# Calculated elastic constant C11, volume per atom and formation energy of crystals that contain molybdenum

For 9 crystals that contain molybdenum, we collect here the elastic constant C11, volume per atom and formation energy as calculated with SevenNet-0 using SevenNet.

<table>
<tr><th>crystal</th><th>structure</th><th>C11 (GPa)</th><th>volume per atom (Å³)</th><th>formation energy (eV/atom)</th></tr>
<tr><td>AlPtMo6</td><td>P-4m2</td><td>448</td><td>15.60</td><td>-0.26</td></tr>
<tr><td>CrW2MoN4</td><td>P3m1</td><td>427</td><td>10.01</td><td>-0.39</td></tr>
<tr><td>ZrMo3N4</td><td>P-6m2</td><td>339</td><td>10.75</td><td>-0.61</td></tr>
<tr><td>Co3Ni3Mo2</td><td>P4mm</td><td>318</td><td>11.79</td><td>-0.13</td></tr>
<tr><td>NbWMo2</td><td>Heusler</td><td>315</td><td>16.49</td><td>-0.17</td></tr>
<tr><td>Co3Ru3WMo</td><td>P-6m2</td><td>308</td><td>13.22</td><td>-0.04</td></tr>
<tr><td>V3Mo2</td><td>R-3m</td><td>276</td><td>14.38</td><td>-0.13</td></tr>
<tr><td>HfNbCr2Mo4</td><td>P4/mmm</td><td>190</td><td>15.87</td><td>0.01</td></tr>
<tr><td>AlCu2Mo</td><td>F-43m</td><td>171</td><td>13.51</td><td>0.03</td></tr>
</table>

The formation energy and the elastic constant C11 tend to run counter to each other, with a higher formation energy generally accompanied by a lower elastic constant C11. AlPtMo6 does not fit this tendency: its formation energy is higher than that of ZrMo3N4 (-0.26 eV/atom against -0.61 eV/atom), yet its elastic constant C11 is higher (448 GPa against 339 GPa). Among these crystals, AlPtMo6 has the highest elastic constant C11 at 448 GPa, while AlCu2Mo has the lowest at 171 GPa.